Calculated electronic permittivity and bulk modulus for crystals of space group C2

Here are 10 crystals of space group C2 with their electronic permittivity and bulk modulus. Every value comes from a PBE calculation in the unnamed plane-wave code.

\begin{tabular}{lrr}
\hline
crystal & electronic relative permittivity & bulk modulus (GPa) \\
\hline
Ge3SnF8 & 2.890 & 7.28 \\
GeSn3F8 & 3.101 & 8.12 \\
Ge2Se3S & 6.764 & 15.84 \\
Al2AsP & 8.783 & 74.70 \\
Al7InAs2P6 & 8.798 & 75.58 \\
Sc4AlInN6 & 9.047 & 195.46 \\
Sc4AlGaN6 & 9.245 & 203.36 \\
Al5In3As2P6 & 9.557 & 69.82 \\
ScInN2 & 9.635 & 177.46 \\
Y2Sc3AlN6 & 9.989 & 161.44 \\
\hline
\end{tabular}

Y2Sc3AlN6 has the highest electronic permittivity in the table, 9.989, while Ge3SnF8 has the lowest, 2.890. Sort by electronic permittivity and the bulk modulus mostly climbs along, though a few crystals step out of line. Y2Sc3AlN6 breaks this: its electronic permittivity is higher than that of Sc4AlGaN6, 9.989 against 9.245, yet its bulk modulus is lower, 161.44 GPa against 203.36 GPa. The same thing happens with Al5In3As2P6 and Al7InAs2P6. Al5In3As2P6 has the higher electronic permittivity of the two, 9.557 compared with 8.798, and still its bulk modulus of 69.82 GPa is lower than that of Al7InAs2P6, which is 75.58 GPa. The 3 crystals that contain germanium have a mean electronic permittivity of 4.252. For the others it is 9.293.

These results do not settle whether every crystal here can be made. Some of them are only known on paper.